The maximum atomic spin moment and maximum gap near the Fermi level below were calculated for 18 point defects in crystals that contain nitrogen with HSEsol, using VASP 6.6.1. Structures come from an earlier relaxation with PBEsol.

```
crystal	crystal structure	defect	max. spin moment of an atom (μB)	max. gap near the Fermi level (eV)
ScGaInN3	P3m1	N vacancy (next to 3 In and 3 Sc), cell of 23 atoms	0.094	1.6
Li3N	P6/mmm	Ni-doped, cell of 32 atoms	0.922	0.5
Si3N4	P31c	N vacancy (site 2 of 4), cell of 27 atoms	0.109	3.1
TiGeN2O	Cm	8.33% C	0.346	1.6
Ge3N4	P6_3/m	Ge vacancy, cell of 27 atoms	0.802	1.2
TaNO	P2_1/c	C-doped, cell of 24 atoms	0.279	1.2
Al2B3N5	Cm	N vacancy (site 5 of 5), cell of 29 atoms	0.144	1.5
ScAl2N3	P3m1	Sc vacancy, cell of 23 atoms	0.552	1.2
Sc2GaN3	P3m1	Sc vacancy (site 2 of 4), cell of 35 atoms	0.504	1.7
ScInPN	R3m	P vacancy, cell of 27 atoms	0.361	0.9
Ba3BiN	P6_3/mmc	16.7% Al	0.156	0.3
Y2Nb2SeSN4	P-6m2	25% C	0.314	0.4
Sc2AlGaN4	P3m1	N vacancy (next to 4 Sc), cell of 31 atoms	0.118	1.1
Sn3N4	Fd-3m	In-doped, cell of 28 atoms	0.123	1.1
GaAl3N4	P-43m	C-doped, cell of 32 atoms	0.291	3.2
Si2GeN4	Cc	Cr-doped, cell of 28 atoms	1.908	2.5
MgSiN2	I-42d	Si vacancy, cell of 31 atoms	0.571	1.7
La3Al3N2O6	Cm	Al vacancy (3-fold site), cell of 27 atoms	0.332	2.5
```

The maximum gap near the Fermi level ranges from 0.3 eV for Ba3BiN with 16.7% Al to 3.2 eV for C-doped GaAl3N4. The maximum atomic spin moment says little about the maximum gap near the Fermi level in this set of crystals. Mean maximum gap near the Fermi level: 2.4 eV for the 3 crystals that contain silicon, 1.3 eV for the others.